The maximum atomic spin moment, volume per atom and density of 10 crystals that contain iron were calculated with PBEsol, using VASP, and are collected in the table. The column for mean atomic mass is derived from the formula and does not depend on the calculations.

| crystal | structure | mean atomic mass (u) | max. spin moment of an atom (μB) | volume per atom (Å³) | density (g/cm³) |
|---|---|---|---|---|---|
| Sc2FeRuO6 | R3 | 34.28 | 3.5 | 10.8 | 5.3 |
| InFeO3 | cubic perovskite | 43.73 | 2.5 | 10.5 | 6.9 |
| FeCoSb2O6 | R3 | 45.43 | 3.6 | 11.4 | 6.6 |
| Fe3Co2 | Fmmm | 57.08 | 2.4 | 10.9 | 8.7 |
| MnFeCo2 | P2/m | 57.16 | 2.4 | 10.9 | 8.7 |
| Fe2CoNi2 | R3m | 57.60 | 2.4 | 10.7 | 8.9 |
| Fe4SbAs | P4mm | 70.01 | 2.5 | 13.6 | 8.5 |
| Fe4NiCu2Pt | Amm2 | 75.53 | 2.6 | 11.8 | 10.7 |
| MnFe3Ni2Pt2 | Amm2 | 91.25 | 3.2 | 12.4 | 12.3 |
| YFeNi2Pt2 | Amm2 | 108.72 | 2.7 | 15.1 | 11.9 |

With 15.1 Å³, YFeNi2Pt2 shows the largest volume per atom of the crystals listed, whereas InFeO3 shows the smallest volume per atom, 10.5 Å³. For the majority of entries, a higher mean atomic mass is accompanied by a larger volume per atom. Comparing Fe2CoNi2 with FeCoSb2O6 gives a counterexample. The mean atomic mass of Fe2CoNi2 (57.60 u) exceeds that of FeCoSb2O6 (45.43 u), while the volume per atom of Fe2CoNi2 (10.7 Å³) is smaller than that of FeCoSb2O6 (11.4 Å³). For the 3 crystals that contain platinum, the volume per atom averages 13.1 Å³. The other crystals average 11.3 Å³. Calculations of this kind do not establish whether all of these crystals can be made, and some of them exist only on paper.